Calculations with rev-vdW-DF2 in VASP 6.6.1 provided the density of states near the Fermi level, Fermi velocity and mean nearest-neighbour distance of the 6 crystals of space group P4mm that contain oxygen collected in the following table.

| crystal | DOS within 0.2 eV of the Fermi level (states/eV per atom) | mean Fermi velocity (×10⁵ m/s) | mean nearest-neighbour distance (Å) |
|---|---|---|---|
| InAuO2 | 0.6 | 2.21 | 2.2134 |
| MnGeO2 | 0.3 | 3.59 | 2.0005 |
| MnZnO2 | 0.3 | 4.66 | 1.9823 |
| ZnCuO2 | 0.2 | 5.21 | 1.9752 |
| GaCuO2 | 0.4 | 5.23 | 1.9964 |
| MgCuO2 | 0.2 | 6.41 | 1.9624 |

The 3 crystals that contain copper have a mean density of states near the Fermi level of 0.3 states/eV per atom, while the remaining crystals have a mean of 0.4 states/eV per atom. Crystals with a higher density of states near the Fermi level generally have a larger mean nearest-neighbour distance as well, although the relation is not strict. One deviation concerns GaCuO2 and MnGeO2. The density of states near the Fermi level is higher for GaCuO2, at 0.4 states/eV per atom against 0.3 states/eV per atom, but the mean nearest-neighbour distance of GaCuO2, 1.9964 Å, is smaller than that of MnGeO2, 2.0005 Å.